## Results for crystals of space group R3: density, band gap and mean nearest-neighbour distance

The table lists the density, band gap and mean nearest-neighbour distance of 9 crystals of space group R3, as calculated with PBE in Quantum ESPRESSO. PBE usually gives volumes slightly larger than measured, and so densities slightly too low.

```
crystal,density (g/cm³),band gap (eV),mean nearest-neighbour distance (Å)
Co3PtSi4,8.5,0.000,2.363
Zr6PC2N,6.3,0.000,2.323
Co4SiGe3,8.3,0.000,2.348
Pd4Se5S3,6.5,0.000,2.380
Hf3W3BiSb,15.2,0.000,2.739
Si3Sn,3.5,0.313,2.430
Zr3Si3N8,4.6,2.460,1.814
KNaTa2O6,5.9,4.513,2.061
AlB5N6,3.4,5.231,1.597
```

The highest density in the table is found for Hf3W3BiSb (15.2 g/cm³), the lowest for AlB5N6 (3.4 g/cm³). In general, the density is lower where the band gap is larger. Not all crystals follow this pattern. For KNaTa2O6, the band gap is 4.513 eV and thus larger than the 0.313 eV of Si3Sn, while the density of KNaTa2O6 (5.9 g/cm³) is higher than that of Si3Sn (3.5 g/cm³).